**Lattice parameter a, minimum direct gap and lattice parameter b of crystals of space group Pmm2 that contain chlorine**

The table below gives the calculated lattice parameter a, minimum direct gap and lattice parameter b of 6 crystals of space group Pmm2 that contain chlorine, obtained with r2SCAN in the unnamed plane-wave code.

\begin{tabular}{lrrr}
\hline
crystal & a (Å) & minimum direct gap (eV) & b (Å) \\
\hline
Cs2Sn2Br3Cl3 & 5.7028 & 1.137 & 8.14 \\
Cs2Cd2Br3Cl3 & 5.4076 & 1.738 & 7.64 \\
Cs2Pb2IBr2Cl3 & 5.6427 & 1.971 & 6.17 \\
Cs2Pb2Br3Cl3 & 5.8077 & 2.228 & 8.18 \\
Cs2Ba2Br3Cl3 & 6.0648 & 4.847 & 8.72 \\
Cs2Ca2Br3Cl3 & 5.5714 & 5.435 & 7.86 \\
\hline
\end{tabular}

In most cases a crystal with a larger lattice parameter b also has a larger lattice parameter a. Compare Cs2Cd2Br3Cl3 and Cs2Pb2IBr2Cl3: 7.64 Å against 6.17 Å for the lattice parameter b, but 5.4076 Å against 5.6427 Å for the lattice parameter a, so the lattice parameter a of Cs2Cd2Br3Cl3 is smaller despite its larger lattice parameter b. At the top end, Cs2Ba2Br3Cl3 reaches a lattice parameter b of 8.72 Å, and at the bottom end Cs2Pb2IBr2Cl3 has 6.17 Å.